Values of change in volume per atom, density of states near the Fermi level and substitution energy for a set of zinc-doped crystals

Here we have 17 zinc-doped crystals. For each one the table gives the change in volume per atom, density of states near the Fermi level and substitution energy. These are calculated values, from r2SCAN+rVV10 runs in the unnamed plane-wave code.

| crystal | crystal structure | defect | change in volume (%) | DOS within 0.4 eV of the Fermi level (states/eV per atom) | substitution energy (eV) |
|---|---|---|---|---|---|
| Al2Ga4PN5 | P3m1 | Zn-doped, cell of 48 atoms | 0.12 | 0.04 | 2.061 |
| Li5Al4 | C2/m | Zn-doped, cell of 72 atoms | -0.41 | 0.15 | -0.074 |
| MgB2 | P6/mmm | Zn-doped, cell of 72 atoms | -0.28 | 0.20 | 1.343 |
| NiIr2RuSi8 | Cmmm | Zn-doped, cell of 24 atoms | 0.73 | 0.25 | 2.555 |
| CoPtO2 | R-3m | Zn-doped, cell of 28 atoms | 1.32 | 0.26 | 0.358 |
| TaAl5Rh4 | P4/mmm | Zn-doped, cell of 40 atoms | -0.07 | 0.27 | 0.951 |
| CuAu | P4/mmm | Zn-doped, cell of 32 atoms | 0.41 | 0.27 | -0.383 |
| AlGa8Ni6 | R-3 | Zn-doped, cell of 30 atoms | -0.09 | 0.28 | 0.389 |
| Mg2AlIn | P2/m | Zn-doped, cell of 32 atoms | -0.32 | 0.37 | -0.053 |
| NiCuPd4Sn2 | Pmmm | Zn-doped, cell of 32 atoms | 1.12 | 0.43 | 0.177 |
| Al3Co | P4/mmm | Zn-doped, cell of 32 atoms | 1.14 | 0.43 | 1.338 |
| Ti2Al2NiCu2Ir | P-4m2 | Zn-doped, cell of 32 atoms | 0.47 | 0.51 | 0.103 |
| FeNi3 | Cu3Au type | Zn-doped, cell of 32 atoms | 0.10 | 0.56 | -0.128 |
| V3Cu2 | I4/mmm | Zn-doped, cell of 25 atoms | 0.64 | 0.71 | -0.130 |
| Fe | fcc | Zn-doped, cell of 27 atoms | 0.13 | 0.82 | -0.192 |
| AlNi7 | Fm-3m | Zn-doped, cell of 32 atoms | -0.08 | 0.97 | 1.067 |
| Ti | hcp | Zn-doped, cell of 36 atoms | -0.70 | 1.09 | -0.333 |

In this set, Zn-doped CoPtO2 has the largest change in volume per atom: 1.32 %. Zn-doped Ti lies at the other end, with -0.70 %. Now compare change in volume per atom and substitution energy. In this table there is no clear relation between them. Now group the crystals. Take the 4 that contain copper. Their change in volume per atom averages 0.66 %. For the rest, the average is 0.12 %. These are neutral defects. Their energies are given for atoms exchanged with the pure elements.